Listed: 10 crystals that contain tungsten, with their electron mean free path at 300 K and basal-plane phonon-limited resistivity at 300 K from r2SCAN calculations in the unnamed plane-wave code.

| crystal | structure | electron mean free path at 300 K (nm) | basal-plane phonon-limited resistivity at 300 K (μΩ cm) |
|---|---|---|---|
| TaW2 | I4/mmm | 25.30 | 4.03 |
| TaW2 | CdI2 type | 22.40 | 4.33 |
| W2Mo3 | I4/mmm | 14.42 | 5.69 |
| NiW | P4/mmm | 6.12 | 12.20 |
| NbW2C3 | P-6m2 | 6.17 | 19.38 |
| Ti2AlW | P4/mmm | 5.74 | 21.83 |
| TaWMoP3 | P-6 | 11.32 | 23.43 |
| Ti2InW | P4/mmm | 5.46 | 32.09 |
| WGe2 | I4/mmm | 15.33 | 33.13 |
| TiTaAlW | P4mm | 4.59 | 44.99 |

Range of the basal-plane phonon-limited resistivity at 300 K: from 4.03 μΩ cm for TaW2 (I4/mmm) to 44.99 μΩ cm for TiTaAlW. In most cases, the crystal with the higher basal-plane phonon-limited resistivity at 300 K has the shorter electron mean free path at 300 K.

This does not hold for WGe2 and NiW. The basal-plane phonon-limited resistivity at 300 K of WGe2, 33.13 μΩ cm, exceeds the 12.20 μΩ cm of NiW, but the electron mean free path at 300 K of WGe2 is longer: 15.33 nm against 6.12 nm. The 3 crystals that contain titanium have a mean basal-plane phonon-limited resistivity at 300 K of 32.97 μΩ cm, the others one of 14.60 μΩ cm.